# Calculated gap between filled and empty levels and defect formation energy of point defects in crystals that contain molybdenum

Calculated gap between filled and empty levels and defect formation energy for 10 point defects in crystals that contain molybdenum are given in the table. The calculations used PBE+D3(BJ) as implemented in GPAW.

| crystal | crystal structure | defect | gap between filled and empty levels (eV) | defect formation energy (eV) |
|---|---|---|---|---|
| WMo3Se4S4 | P3m1 | Se vacancy (site 1 of 4), cell of 35 atoms | 0.36 | 2.79 |
| Mo2TeSe3 | P3m1 | Te vacancy, cell of 23 atoms | 0.18 | 2.37 |
| Mo4Te3SeS4 | P3m1 | S vacancy (site 2 of 4), cell of 35 atoms | 0.00 | 3.66 |
| Mo2SeS3 | Pmn2_1 | S vacancy (site 1 of 3), cell of 23 atoms | 0.10 | 3.43 |
| WMoSe2S2 | P3m1 | W-on-Mo antisite, cell of 24 atoms | 0.72 | 0.25 |
| W2Mo2Se5S3 | P3m1 | S-on-Mo antisite (next to 6 Se), cell of 36 atoms | 0.00 | 4.77 |
| WMoTeSe3 | P3m1 | Mo vacancy (next to 6 Se), cell of 35 atoms | 0.00 | 5.38 |
| WMoTe2S2 | P-6m2 | Te-on-Mo antisite, cell of 24 atoms | 0.00 | 3.82 |
| Mo4TeSeS6 | P3m1 | Se interstitial, cell of 37 atoms | 0.00 | 1.51 |
| W2Mo2TeSe7 | Pm | Se vacancy (site 7 of 7), cell of 23 atoms | 0.17 | 3.29 |

The gap between filled and empty levels and the defect formation energy broadly move in opposite directions. Crystals with a larger gap between filled and empty levels mostly have a lower defect formation energy. Compare the S vacancy in Mo2SeS3 with the Se interstitial in Mo4TeSeS6. The gap between filled and empty levels is 0.10 eV for the S vacancy in Mo2SeS3 and 0.00 eV for the Se interstitial in Mo4TeSeS6, so it is larger for the S vacancy in Mo2SeS3, yet the defect formation energy of the S vacancy in Mo2SeS3, 3.43 eV, is higher than the 1.51 eV of the Se interstitial in Mo4TeSeS6. The defect formation energy ranges from 0.25 eV for the W-on-Mo antisite in WMoSe2S2 to 5.38 eV for the Mo vacancy in WMoTeSe3. For the defects, which are neutral, the energies are referenced to the pure elements as the source and sink of atoms.